**Crystals that contain vanadium: mean nearest-neighbour distance, density and formation energy**

For 12 crystals that contain vanadium, the following table gives the mean nearest-neighbour distance, density and formation energy as calculated with PBEsol in VASP.

| crystal | mean nearest-neighbour distance (Å) | density (g/cm³) | formation energy (eV/atom) |
|---|---|---|---|
| V4Pd5Pt3 (C2) | 2.65 | 13.100 | -0.43 |
| Ta4NbVN6 (P-6) | 2.06 | 12.076 | -1.31 |
| Ta4V6SiGe (P-3m1) | 2.57 | 10.827 | -0.33 |
| TaV2 (cubic Laves) | 2.64 | 10.713 | -0.11 |
| V5Ge3 (I4/mcm) | 2.47 | 7.322 | -0.44 |
| TaVO5 (Pmn2_1) | 1.79 | 5.735 | -2.60 |
| ZrTiV2Si4 (Pm) | 2.46 | 5.074 | -0.63 |
| TiVSi (P4/nmm) | 2.46 | 5.022 | -0.44 |
| NaVO2 (C2/m) | 2.09 | 4.393 | -2.15 |
| VBe2 (P6_3/mmc) | 2.25 | 4.024 | -0.21 |
| ZrVAl6 (P4/mmm) | 2.75 | 3.988 | -0.31 |
| V2MnCuS7 (C2) | 2.22 | 3.460 | -0.48 |

- ZrVAl6 has the largest mean nearest-neighbour distance in the table, 2.75 Å, and TaVO5 has the smallest, 1.79 Å.
- Crystals with a higher formation energy tend to have a larger mean nearest-neighbour distance as well, though the relation is not strict.
- An exception is VBe2: its formation energy of -0.21 eV/atom is higher than that of V4Pd5Pt3 (-0.43 eV/atom), while its mean nearest-neighbour distance of 2.25 Å is smaller than that of V4Pd5Pt3 (2.65 Å).
- Another exception appears with TaV2 and ZrVAl6. The formation energy of TaV2 is higher, -0.11 eV/atom compared with -0.31 eV/atom for ZrVAl6, but its mean nearest-neighbour distance (2.64 Å) is smaller than that of ZrVAl6 (2.75 Å).